For 9 films that contain selenium, the table gives the electron affinity, minimum direct gap, surface energy and ionisation energy. These are calculated values, obtained with PBEsol in CP2K.

| crystal | crystal structure | film | electron affinity (eV) | minimum direct gap (eV) | surface energy (J/m²) | ionisation energy (eV) |
|---|---|---|---|---|---|---|
| Pb2TeSe(100) | C2/m | 21.7 Å | 3.63 | 0.273 | 0.420 | 3.90 |
| LiAsSe2(110) | C2/m | 5.4 Å | 4.94 | 0.378 | 0.193 | 5.32 |
| Pt2Se3S(010) | Cm | 3.7 Å | 4.32 | 0.761 | 0.774 | 5.06 |
| Ga2Se3(0001) | P6_122 | 9.6 Å | 4.63 | 1.129 | 0.152 | 5.76 |
| GeSb2Se4(11-20) | R-3m | 3.8 Å | 4.02 | 1.252 | 0.111 | 5.18 |
| Pb5TeSe2S2(100) | I4mm | 4.3 Å | 3.37 | 1.537 | 0.261 | 4.87 |
| Zn5TeSe2S2(010) | Imm2 | 8.0 Å | 3.57 | 1.557 | 0.390 | 5.12 |
| BaTiSe3(11-20) | P3m1 | 4.5 Å | 3.41 | 1.683 | 0.109 | 5.02 |
| Zn5Se2S3(11-20) | R3m | 7.7 Å | 3.47 | 2.392 | 0.423 | 5.86 |

The minimum direct gap ranges from 0.273 eV for Pb2TeSe(100) up to 2.392 eV for Zn5Se2S3(11-20). If we compare two crystals, the one with the larger electron affinity will in most cases have the smaller minimum direct gap. Ga2Se3(0001) and Pb2TeSe(100) go against the tendency. Although the electron affinity of Ga2Se3(0001) is larger (4.63 eV versus 3.63 eV), its minimum direct gap is larger than that of Pb2TeSe(100) (1.129 eV versus 0.273 eV). Averaged over the 4 crystals that contain sulfur, the minimum direct gap is 1.562 eV, compared with 0.943 eV for the remaining crystals.